Lattice parameter a and density of crystals of space group P1 that contain germanium: Calculated Values

The lattice parameter a and density of 18 crystals of space group P1 that contain germanium were computed in UPET 0.3.1 at the PET-OMAD-S level and are listed here. No calculation enters the mean atomic mass, which the formula alone fixes.

```
crystal	mean atomic mass (u)	a (Å)	density (g/cm³)
Mg4Si2GeSnN8	29	5.1257	4.051
Zn4Si2GeSnN8	39	5.1767	5.720
CdSiGeSnO7	40	4.7654	5.365
Si5Ge7P16	41	6.9262	3.396
Si8GeSn	42	5.5568	3.225
HfSi2Ge2SnN8	44	5.7920	6.210
HfSiGe2N4O2	44	5.1685	4.965
Si5Ge3	45	5.8069	3.934
Cd4Si2GeSnN8	51	5.4252	6.473
SiGeSe2S2	54	6.0254	3.661
Si3Ge5	56	5.8755	4.732
Si5GeSn2	56	7.0131	3.975
CuAg3Ge2S6	60	6.6608	4.873
Cd2SiGeAs3P	73	5.8271	5.114
Sc2GeTe2Se2	82	6.7956	5.362
SiGeSnPb2C3	84	5.2565	7.761
GeSnBi2Te5	139	7.4530	7.125
Ge2SnPbBi4Te10	144	7.5200	7.314
```

The lattice parameter a ranges from 4.7654 Å for CdSiGeSnO7 to 7.5200 Å for Ge2SnPbBi4Te10. Where the mean atomic mass is higher, the lattice parameter a is usually larger too.

SiGeSnPb2C3 and Si5Ge7P16 run against this tendency: SiGeSnPb2C3 has the higher mean atomic mass (84 u against 41 u), yet its lattice parameter a is smaller, 5.2565 Å against 6.9262 Å. Averaged over the 3 crystals that contain tellurium, the lattice parameter a is 7.2562 Å, against 5.7601 Å for the rest.